The data set covers 15 silicon-doped crystals. Their change in volume per atom and distance to the site's neighbours are computed values, from PBEsol calculations run in the unnamed plane-wave code.

```
crystal        crystal structure                                                             defect  change in volume (%)  mean distance to neighbours (Å)
Ba3SnO                     Pm-3m                                         Si-doped, cell of 35 atoms                -0.750                            3.764
Ca3SnO                     Pm-3m                                         Si-doped, cell of 40 atoms                -0.903                            3.329
AlGa4Bi5                      Cm                                         Si-doped, cell of 30 atoms                 0.401                            2.723
Ti2Al2Cu2PtIr              P-4m2                                         Si-doped, cell of 32 atoms                -0.432                            2.599
Mn3AlIr4                   Im-3m                                         Si-doped, cell of 32 atoms                -0.185                            2.545
AlRu                   CsCl type                                         Si-doped, cell of 32 atoms                -0.544                            2.520
Y2O3                        Ia-3                                         Si-doped, cell of 40 atoms                 2.233                            2.502
Al4SbP3                       Cm                                         Si-doped, cell of 32 atoms                 0.550                            2.408
BeCdGe2As4                   I-4                                         Si-doped, cell of 40 atoms                -0.464                            2.392
ZnS                          R3m                                         Si-doped, cell of 40 atoms                 0.530                            2.385
ZnGeAs2                    I-42d                                         Si-doped, cell of 32 atoms                -0.388                            2.381
GaCuSe2                    P-4m2                                         Si-doped, cell of 32 atoms                 0.275                            2.374
Ga2AsP                    Pmn2_1                                         Si-doped, cell of 32 atoms                 0.469                            2.371
Ga4InCu3O8                  Pmm2                                         Si-doped, cell of 32 atoms                -1.151                            1.828
AlPO4                        I-4  Si-doped, −1% biaxial strain in the (001) plane, cell of 48 atoms                -0.405                            1.639
```

Across the set, distance to the site's neighbours ranges from 1.639 Å for Si-doped AlPO4 to 3.764 Å for Si-doped Ba3SnO. Within this table, change in volume per atom and distance to the site's neighbours show no clear relationship. Of the crystals in the table, 3 contain phosphorus. Their mean distance to the site's neighbours is 2.139 Å, whereas the others average 2.612 Å.